## Table of substitution energy, change in volume per atom and distance to the site's neighbours for zinc-doped crystals

Here the calculated substitution energy, change in volume per atom and distance to the site's neighbours are shown for 10 zinc-doped crystals. The values come from PET-OMat-S calculations carried out in UPET 0.3.1.

```
crystal	crystal structure	defect	substitution energy (eV)	change in volume (%)	mean distance to neighbours (Å)
Nb2AlC	P6_3/mmc	Zn-doped, cell of 32 atoms	0.651	0.015	3.01
MgAu	CsCl type	Zn-doped, cell of 32 atoms	0.961	-0.083	2.89
TiTaNbAl9	Fmm2	Zn-doped, cell of 36 atoms	0.370	0.062	2.83
Zr2Si	I4/mcm	Zn-doped, cell of 24 atoms	1.933	0.472	2.82
CaLiSn	P-6m2	Zn-doped, cell of 36 atoms	0.018	-0.718	2.82
MnPd	CsCl type	Zn-doped, cell of 32 atoms	-0.818	-0.459	2.69
GaIn4Sb5	R3m	Zn-doped, cell of 30 atoms	0.294	-1.809	2.68
Al7CuRu8	I4/mmm	Zn-doped, cell of 32 atoms	1.619	0.126	2.61
AlFeCo2	Heusler	Zn-doped, cell of 32 atoms	1.169	-0.062	2.48
GaAlAs2	P3m1	Zn-doped, cell of 36 atoms	0.514	-0.182	2.47
```

The substitution energy ranges from -0.818 eV for Zn-doped MnPd to 1.933 eV for Zn-doped Zr2Si. Across most of the table, the crystals with a larger change in volume per atom are also the ones with a higher substitution energy. One exception is Zn-doped TiTaNbAl9 compared with Zn-doped MgAu: its change in volume per atom is larger, 0.062 % against -0.083 %, but its substitution energy of 0.370 eV is lower than the 0.961 eV of Zn-doped MgAu. The defects are neutral, and their energies are for atoms exchanged with the pure elements.